# Sheets that contain lead: band gap, mean nearest-neighbour distance, layer spacing and energy above the bulk

The table lists the band gap, mean nearest-neighbour distance, layer spacing and energy above the bulk of 9 sheets that contain lead, calculated with r2SCAN+rVV10 in the unnamed plane-wave code.

| crystal | form | band gap (eV) | mean nearest-neighbour distance (Å) | layer spacing (Å) | energy above the bulk (J/m²) |
|---|---|---|---|---|---|
| PbSeO3 | 2 layers | 3.8 | 1.830 | 4.2206 | 0.902 |
| ZnPbO2 | 2 layers | 1.4 | 2.079 | 4.3846 | 0.412 |
| SnPb3O4 | 3 layers | 1.0 | 2.244 | 5.0571 | 0.515 |
| PbSnS2 | 2 layers | 0.9 | 2.611 | 5.8486 | 0.590 |
| PbBr2 | 4 layers | 2.9 | 3.041 | 6.2605 | 0.182 |
| PbI2 | 2 layers | 2.8 | 3.236 | 7.0814 | 0.185 |
| SiPbTeC | 2 layers | 0.2 | 2.132 | 8.4400 | 0.206 |
| SnPbTeSe2 | 2 layers | 0.0 | 2.840 | 10.1461 | 0.388 |
| PbBi2Te4 | 2 layers | 0.9 | 3.127 | 14.2850 | 0.295 |

The band gap tends to fall as the layer spacing rises. PbBr2 and ZnPbO2 run against this tendency. PbBr2 has the larger layer spacing, 6.2605 Å against 4.3846 Å, but its band gap, 2.9 eV, is larger than the 1.4 eV of ZnPbO2. PbI2 and SnPb3O4 deviate too: the larger layer spacing belongs to PbI2 (7.0814 Å, against 5.0571 Å for SnPb3O4), but so does the larger band gap (2.8 eV, against 1.0 eV). In the table, PbSeO3 has the largest band gap, at 3.8 eV, and SnPbTeSe2 has the smallest band gap, at 0.0 eV.